I used the unnamed code with PBEsol to calculate the distance to the site's neighbours, substitution energy and change in volume per atom of the 12 arsenic-doped crystals in this table.

| crystal | crystal structure | defect | mean distance to neighbours (Å) | substitution energy (eV) | change in volume (%) |
|---|---|---|---|---|---|
| In4CuAg3Te8 | P-4 | As-doped, cell of 32 atoms | 2.52 | 0.777 | −1.613 |
| ZrInAgTe3 | P-1 | As-doped, cell of 36 atoms | 2.64 | 0.508 | −1.553 |
| InCdSbTe | R3m | As-doped, cell of 28 atoms | 2.65 | −0.163 | −1.449 |
| In5AgSe4S4 | P-42m | As-doped, cell of 28 atoms | 2.57 | 1.316 | −0.745 |
| ThSb2 | Cmme | As-doped, +1.5% biaxial strain in the (110) plane, cell of 24 atoms | 3.12 | −0.269 | −0.636 |
| Mg2Zn2HgSe5 | I-4m2 | As-doped, cell of 50 atoms | 2.54 | 2.922 | 0.077 |
| ReMoTe2S2 | Imm2 | As-doped, cell of 24 atoms | 2.48 | 1.457 | 0.150 |
| Si3Ge3Sn2 | P3m1 | As-doped, cell of 32 atoms | 2.59 | −0.056 | 0.257 |
| TaP | I4_1md | As-doped, cell of 36 atoms | 2.56 | 0.926 | 0.518 |
| CuInS2 | P-4m2 | As-doped, cell of 32 atoms | 2.44 | 1.381 | 0.762 |
| TiTaSi4 | Amm2 | As-doped, cell of 30 atoms | 2.65 | 1.062 | 0.905 |
| NiCN2 | Cmcm | As-doped, cell of 32 atoms | 1.76 | 2.623 | 5.163 |

As a rule in this table, a higher substitution energy goes together with a smaller distance to the site's neighbours. An exception is As-doped In5AgSe4S4: its substitution energy is higher than that of As-doped In4CuAg3Te8 (1.316 eV against 0.777 eV), yet its distance to the site's neighbours is larger (2.57 Å against 2.52 Å). Likewise, As-doped Mg2Zn2HgSe5 does not follow the trend when set against As-doped CuInS2: with 2.922 eV its substitution energy is higher than the 1.381 eV of As-doped CuInS2, and still its distance to the site's neighbours is larger (2.54 Å vs. 2.44 Å). I get the highest substitution energy for As-doped Mg2Zn2HgSe5, at 2.922 eV, and the lowest substitution energy for As-doped ThSb2, at −0.269 eV. The defects are neutral, and their energies are for atoms exchanged with the pure elements.